# Band gap and effective electron mass in crystals of space group P4mm

The table lists the band gap and effective electron mass of 13 crystals of space group P4mm, calculated with PBE+D3(BJ) in GPAW.

<table>
<tr><th>crystal</th><th>band gap (eV)</th><th>electron mass (mₑ)</th></tr>
<tr><td>MgCd2Sn3O6</td><td>0.4</td><td>1.214</td></tr>
<tr><td>SnPbO2</td><td>0.5</td><td>0.264</td></tr>
<tr><td>BaZrI2O2</td><td>1.0</td><td>0.675</td></tr>
<tr><td>CaZrI2O2</td><td>1.0</td><td>0.770</td></tr>
<tr><td>CdPbO2</td><td>1.5</td><td>0.697</td></tr>
<tr><td>MgSnO2</td><td>1.5</td><td>0.501</td></tr>
<tr><td>MgGeO2</td><td>1.5</td><td>0.778</td></tr>
<tr><td>Li2Be2CS</td><td>1.5</td><td>0.771</td></tr>
<tr><td>ZnPb3O4</td><td>1.6</td><td>0.451</td></tr>
<tr><td>MgPbO2</td><td>1.7</td><td>0.550</td></tr>
<tr><td>ZrPbBr2O2</td><td>1.9</td><td>1.197</td></tr>
<tr><td>Ca2CdSnCl8</td><td>1.9</td><td>0.453</td></tr>
<tr><td>Ca2CdSnF8</td><td>2.3</td><td>0.785</td></tr>
</table>

No clear relation between the band gap and the effective electron mass is apparent in the table. In the series MgGeO2 0.778 mₑ, MgSnO2 0.501 mₑ, MgPbO2 0.550 mₑ, in which one element is replaced by the next member of its group, the effective electron mass does not change monotonically. The effective electron mass is largest for MgCd2Sn3O6, at 1.214 mₑ, and smallest for SnPbO2, at 0.264 mₑ. As a rule, band gaps obtained with PBE+D3(BJ) fall below the measured ones.